## Calculated band gaps of crystals of space group Cm

For 17 crystals of space group Cm, band gaps were calculated with VASP 6.6.1 at the mBJ level, and the results are collected below. The crystal structures used here had been relaxed beforehand with r2SCAN. Only the mean atomic mass does not come from the calculations, since it follows directly from the formula. Whether each of these crystals can actually be made is not shown by such calculations. Some of them exist only on paper.

```
crystal       mean atomic mass (u)  band gap (eV)
In5As2P3                     81.69            1.1
In4Te5O                     111.33            1.4
MgSiGeSnN4                   37.47            1.9
Zn2Cd2HgTe5                 119.42            1.4
Zn3Cd2SeS4                   62.82            2.8
Al3GaSe6                     62.45            1.7
Ge2Sb2Te3Se2                103.28            0.2
LaY2Sc3O9                    39.71            4.5
Y3Sc2In3N8                   50.82            2.1
NbVO5                        31.98            2.6
Al3B5N8                      15.44            4.7
Cd4TeSe3                    101.77            1.6
YScIn2N4                     52.44            2.2
Al12SbAs2P9                  36.42            1.6
TaNb5N6                      60.79            0.5
Zn5CdTe6                    100.41            2.2
Al3InN4                      31.47            3.2
```

The largest band gap in the table belongs to Al3B5N8, at 4.7 eV, and the smallest to Ge2Sb2Te3Se2, at 0.2 eV. As a rule, a higher mean atomic mass goes along with a smaller band gap in this table. Against this trend, Zn3Cd2SeS4 has a higher mean atomic mass than Al12SbAs2P9 (62.82 u and 36.42 u), but its band gap of 2.8 eV is larger than the 1.6 eV of Al12SbAs2P9. In the comparison of Cd4TeSe3 with TaNb5N6, we found a further exception. Here Cd4TeSe3 has the higher mean atomic mass (101.77 u versus 60.79 u for TaNb5N6), and still its band gap is larger (1.6 eV versus 0.5 eV).